Mean nearest-neighbour distance, band gap and density of states near the Fermi level of crystals that contain scandium

For 15 crystals that contain scandium I calculated the mean nearest-neighbour distance, band gap and density of states near the Fermi level with r2SCAN, using the unnamed plane-wave code, and collected the results below. Mean atomic mass comes from the formula alone, not from the calculations.

```
crystal                    mean nearest-neighbour distance (Å)  band gap (eV)  DOS within 0.2 eV of the Fermi level (states/eV per atom)  mean atomic mass (u)
LiY6Sc (P-6m2)                                           3.452            0.0                                                       1.76                 73.17
Sc2Ge (P6_3/mmc)                                         2.827            0.0                                                       1.26                 54.18
ScTa5 (P-62m)                                            2.933            0.0                                                       1.09                158.28
BaScO3 (cubic perovskite)                                2.261            0.0                                                       1.08                 46.06
Sc3CuO (Pm-3m)                                           2.340            0.0                                                       0.97                 42.88
Sc3InO (Pm-3m)                                           2.401            0.0                                                       0.65                 53.14
Sc2SnPbO6 (P4/mmm)                                       2.164            0.0                                                       0.48                 51.18
Sc2C (I4_1/amd)                                          2.264            0.0                                                       0.47                 33.97
ScP2 (P6/mmm)                                            2.533            0.0                                                       0.43                 35.63
ScCdGe (P6_3mc)                                          2.796            0.0                                                       0.43                 76.67
Sc2BiP (P6_3/mmc)                                        2.758            0.0                                                       0.43                 82.47
Sc2InCo (P4/mmm)                                         2.846            0.0                                                       0.43                 65.92
ScCu3 (I4/mmm)                                           2.675            0.0                                                       0.41                 58.90
ScNbSi2 (Pmc2_1)                                         2.536            0.0                                                       0.24                 48.51
ScSb (P6_3/mmc)                                          2.887            0.0                                                       0.09                 83.36
```

Of all the crystals here, Sc2SnPbO6 has the smallest mean nearest-neighbour distance, 2.164 Å, and LiY6Sc the largest, 3.452 Å. Mean atomic mass and mean nearest-neighbour distance tend to move together here. The crystals with a higher mean atomic mass mostly show a larger mean nearest-neighbour distance. Compare Sc2SnPbO6 and ScP2: Sc2SnPbO6 has a mean atomic mass of 51.18 u and ScP2 one of 35.63 u, so Sc2SnPbO6 has the higher mean atomic mass. Its mean nearest-neighbour distance is smaller, though: 2.164 Å for Sc2SnPbO6, 2.533 Å for ScP2.